Calculated change in volume per atom and substitution energy across point defects in crystals that contain germanium

We computed change in volume per atom and substitution energy with PET-OMat-S in UPET for 8 point defects in crystals that contain germanium, and the table gives the results.

| crystal | crystal structure | defect | change in volume (%) | substitution energy (eV) |
|---|---|---|---|---|
| Si2GeN4 | P2_1/m | C-doped, cell of 28 atoms | 1.23 | 3.417 |
| MgGeO3 | R-3 | Ga-doped, cell of 40 atoms | -0.73 | 3.187 |
| SiGe6C | P3m1 | Mn-doped, cell of 32 atoms | -0.25 | 1.726 |
| Si14GePb | P-42m | In-doped, cell of 32 atoms | 1.95 | 0.841 |
| CdGeP2 | I-42d | Zn-doped, cell of 32 atoms | 0.09 | 0.611 |
| Be2SiGeP4 | I-4 | S-doped, cell of 32 atoms | -0.02 | 0.078 |
| Si5Ge | P-3m1 | P-doped, cell of 48 atoms | -0.72 | 0.038 |
| Zn3Si2GeN6 | P31m | Al-doped, cell of 36 atoms | 0.28 | -0.466 |

Knowing the substitution energy of a crystal here tells you little about its change in volume per atom. Looking at the substitution energy, C-doped Si2GeN4 sits at the top with 3.417 eV, while Al-doped Zn3Si2GeN6 is at the bottom with -0.466 eV.